**Calculated maximum shift of a host atom, defect formation energy and gap between filled and empty levels for point defects in crystals that contain gold**

The table lists maximum shift of a host atom, defect formation energy and gap between filled and empty levels for 10 point defects in crystals that contain gold. All values were calculated with r2SCAN in the unnamed plane-wave code.

| crystal | crystal structure | defect | max. shift of a host atom (Å) | defect formation energy (eV) | gap between filled and empty levels (eV) |
|---|---|---|---|---|---|
| Al2CuAuO4 | P-6m2 | O vacancy (next to 3 Al and 1 Cu), cell of 31 atoms | 0.3 | 6.0 | 1.37 |
| BaCaAu2Sb2 | P-3m1 | Ca vacancy, cell of 23 atoms | 0.1 | 3.5 | 0.00 |
| Sc2Au2GeSn | P-4m2 | Sn interstitial, cell of 25 atoms | 2.6 | 2.6 | 0.00 |
| KAuS | Cmcm | Au interstitial, cell of 25 atoms | 0.6 | 2.5 | 0.00 |
| Au2SnS3 | Cc | S-on-Au antisite (site 1 of 2), cell of 36 atoms | 1.6 | 1.5 | 0.48 |
| RbAuIBr2 | P-1 | Au-on-I antisite, cell of 30 atoms | 1.0 | 1.5 | 0.66 |
| Sr2Au2AsP | P-6m2 | Li interstitial, cell of 25 atoms | 0.3 | 1.5 | 0.00 |
| AgAuO | Cmme | O vacancy, cell of 23 atoms | 0.5 | 0.8 | 1.14 |
| AuSnAs | C2 | Sn-on-As antisite, cell of 36 atoms | 0.2 | 0.5 | 0.00 |
| InAu7O4 | C2/m | O interstitial, cell of 37 atoms | 1.9 | -1.6 | 0.52 |

Split the table in two. The 3 crystals that contain oxygen have a mean gap between filled and empty levels of 1.01 eV. The rest have a mean of 0.16 eV. Gap between filled and empty levels does not tell us much about maximum shift of a host atom here. There is no clear pattern.